None of the numbers in this table were measured. They are the band gap, ionisation energy and electron affinity of 13 sheets that contain zirconium, computed with r2SCAN in GPAW.

| crystal | band gap (eV) | ionisation energy (eV) | electron affinity (eV) |
|---|---|---|---|
| Zr3PtSeS7 | 1.0 | 6.497 | 5.516 |
| ZrHf3S8 | 1.6 | 6.765 | 5.147 |
| ZrS3 | 1.6 | 6.322 | 4.770 |
| Zr3TiS8 | 1.1 | 6.663 | 5.534 |
| ZrSn2S6 | 1.4 | 7.000 | 5.646 |
| ZrHf2TiS8 | 1.1 | 6.619 | 5.482 |
| ZrSn2Se6 | 0.6 | 6.251 | 5.605 |
| ZrHfTeSe2S | 0.4 | 5.340 | 4.928 |
| ZrBr2 | 0.7 | 4.556 | 3.832 |
| ZrMo2O8 | 3.7 | 9.184 | 5.521 |
| Zr3Te2Se3S | 0.3 | 5.244 | 4.922 |
| Zr3HfTe2Se4S2 | 0.4 | 5.371 | 4.965 |
| Zr3Se2S4 | 1.3 | 6.505 | 5.195 |

The ionisation energy and the band gap are broadly linked, in that crystals with a higher ionisation energy mostly show a larger band gap. Compare Zr3TiS8 and ZrS3: the ionisation energy is higher for Zr3TiS8 (6.663 eV, against 6.322 eV), while the band gap is smaller (1.1 eV, against 1.6 eV).